Table of Young's modulus, maximum zone-centre phonon frequency without LO shift and longitudinal speed of sound for crystals of two elements

Calculations with LDA in VASP 6.6.1 supply the Young's modulus, maximum zone-centre phonon frequency without LO shift and longitudinal speed of sound of the 9 crystals of two elements shown below.

```
crystal             Young's modulus (GPa)  max. phonon at Γ, no LO shift (cm⁻¹)  longitudinal speed of sound (km/s)
BAs (zinc blende)                   305.0                                 699.2                               7.795
NbMo2 (I4/mmm)                      280.9                                 264.6                               6.361
BePd (CsCl type)                    200.8                                 387.3                               5.857
Fe2Ni (I4/mmm)                      170.1                                 307.6                               5.867
Pd3Pb (Cu3Au type)                  155.3                                 193.0                               4.318
SiGe9 (I-4m2)                       129.1                                 393.9                               5.321
LaGe3 (Cu3Au type)                  119.8                                 189.8                               4.518
CaHg (CsCl type)                     65.7                                 141.4                               3.211
Cu2O (Pn-3m)                         13.5                                 689.4                               4.845
```

A tendency is apparent: the longitudinal speed of sound is mostly higher in those crystals where the Young's modulus is higher. Compare Pd3Pb and Cu2O: the Young's modulus is higher for Pd3Pb (155.3 GPa against 13.5 GPa), whereas the longitudinal speed of sound of Pd3Pb is lower (4.318 km/s against 4.845 km/s). This does not follow the tendency. The highest longitudinal speed of sound in the table belongs to BAs (7.795 km/s). The lowest is that of CaHg (3.211 km/s).